Point defects in crystals that contain arsenic: maximum shift of a host atom and outward shift of the neighbours

We report maximum shift of a host atom and outward shift of the neighbours of 16 point defects in crystals that contain arsenic, all computed with PBE using VASP.

| crystal | crystal structure | defect | max. shift of a host atom (Å) | mean outward shift of neighbours (Å) |
|---|---|---|---|---|
| AlGaInAs3 | P3m1 | In-on-Ga antisite, cell of 24 atoms | 0.145 | 0.12 |
| Ga2AsP | P-4m2 | P-on-Ga antisite, +1% biaxial strain in the (001) plane, cell of 32 atoms | 0.137 | 0.04 |
| Ga2InAs3 | P3m1 | In-on-As antisite (next to 3 Ga and 1 In), cell of 24 atoms | 0.144 | 0.13 |
| Ga4AsPN2 | P3m1 | Ga vacancy (next to 3 As and 1 P), cell of 31 atoms | 0.390 | -0.33 |
| Ga5InSb4As2 | Cm | Sb vacancy (site 3 of 4), cell of 23 atoms | 0.863 | -0.15 |
| GaIn2Sb2As | Pm | Ga-on-As antisite (next to 4 In), cell of 24 atoms | 0.071 | -0.01 |
| Mg3Cu3As4 | P-43m | Mg-on-Cu antisite, cell of 40 atoms | 0.720 | 0.17 |
| Hg2AsI | R3m | Hg-on-I antisite, cell of 28 atoms | 0.262 | 0.24 |
| GaIn2As2P | P3m1 | Ga-on-In antisite (next to 4 As), cell of 24 atoms | 0.160 | -0.12 |
| CaCd2As2 | P-3m1 | Cd-on-As antisite, cell of 30 atoms | 0.158 | 0.06 |
| AlIn3As2P2 | R3m | Al-on-As antisite (next to 1 Al and 3 In), cell of 32 atoms | 0.176 | 0.04 |
| AlIn2SbAs2 | I-4m2 | Al-on-Sb antisite, −3% biaxial strain in the (001) plane, cell of 30 atoms | 0.226 | -0.14 |
| Ga2AsN | P3m1 | As vacancy, cell of 35 atoms | 0.441 | -0.39 |
| In6Sb2AsP3 | P3m1 | Sb-on-P antisite (site 2 of 3), cell of 36 atoms | 0.244 | 0.20 |
| NiPdAs | P-62m | Pd vacancy, cell of 26 atoms | 0.186 | -0.01 |
| GaIn2As3 | Imm2 | As-on-Ga antisite, −1% biaxial strain in the (001) plane, cell of 30 atoms | 0.177 | 0.10 |

Extremes of outward shift of the neighbours: the Hg-on-I antisite in Hg2AsI at 0.24 Å and the As vacancy in Ga2AsN at -0.39 Å. Outward shift of the neighbours and maximum shift of a host atom show no clear relation in this table.